**Density, minimum direct gap and effective hole mass in a set of crystals that contain tellurium**

This table collects calculated density, minimum direct gap and effective hole mass for 6 crystals that contain tellurium, obtained with MS2 in VASP 6.6.1. The mean atomic mass in the table is not a calculated result but follows directly from the formula.

```
crystal     structure  density (g/cm³)  minimum direct gap (eV)  hole mass (mₑ)  mean atomic mass (u)
K3NaTe2O6         P-3              3.7                     4.02             2.1                  41.0
Cd4TeSeS2          Cm              5.3                     0.78             0.3                  90.0
ZnTe              R3m              5.7                     1.61             0.3                  96.5
Cd5Te2Se2S       Imm2              5.5                     0.81             0.2                 100.7
SrTe        rock salt              4.8                     2.80             0.4                 107.6
ZnCdTe2         P-4m2              5.8                     1.17             0.2                 108.2
```

For the 3 crystals that contain cadmium, the mean effective hole mass comes to 0.2 mₑ. The remaining crystals have a mean of 0.9 mₑ. The density and the effective hole mass tend to move in opposite directions: a higher density usually goes with a smaller effective hole mass. Compared with Cd5Te2Se2S, ZnTe has a higher density (5.7 g/cm³ against 5.5 g/cm³) but a larger effective hole mass (0.3 mₑ against 0.2 mₑ), which runs against the trend.

Calculations of this kind cannot tell whether every crystal in this list can actually be made. Some are known only on paper.